Below are 6 crystals that contain antimony. Their band gaps were calculated using rSCAN as implemented in VASP. Before the calculations, the structures were relaxed using PBEsol. The mean atomic mass is not a calculated result but follows from the formula.

```
crystal	structure	band gap (eV)	mean atomic mass (u)
MgPbSb4O12	P-31m	2.76	51
Al2SbP	R3m	0.77	52
Al2In2BiSbAs2	Pmm2	0.15	96
In2SbP	P3m1	0.00	96
GaSb	zinc blende	0.43	96
SrSb	P-62m	0.00	105
```

Crystals with a larger band gap tend to have a lower mean atomic mass.